We ran rev-vdW-DF2 in VASP on 10 crystals that contain germanium. What came out is the mean nearest-neighbour distance and band gap you see in the table. These results say nothing about whether the crystals can be made. Some of them have only been proposed on paper.

```
crystal     structure  mean nearest-neighbour distance (Å)  band gap (eV)
Ge3Sn2C3         P3m1                                 2.06           0.00
TaSi4Ge2C3       P3m1                                 2.10           0.00
Si4Ge2PbC3       Imm2                                 2.05           0.00
Ge7Sn            Amm2                                 2.52           0.00
Ge2SbAsSe5       P3m1                                 2.77           0.18
GeBi2Se4          R3m                                 2.84           0.30
LaGe2SbTe5       P3m1                                 3.02           0.60
GeS          wurtzite                                 2.48           0.87
GeSnPCl        Pmn2_1                                 2.53           0.92
GeO2        CdI2 type                                 1.95           2.65
```

There are 3 crystals here that contain carbon. On average their band gap is 0.00 eV, against 0.79 eV for the remaining ones. In this set of crystals, the mean nearest-neighbour distance and the band gap don't show a clear connection.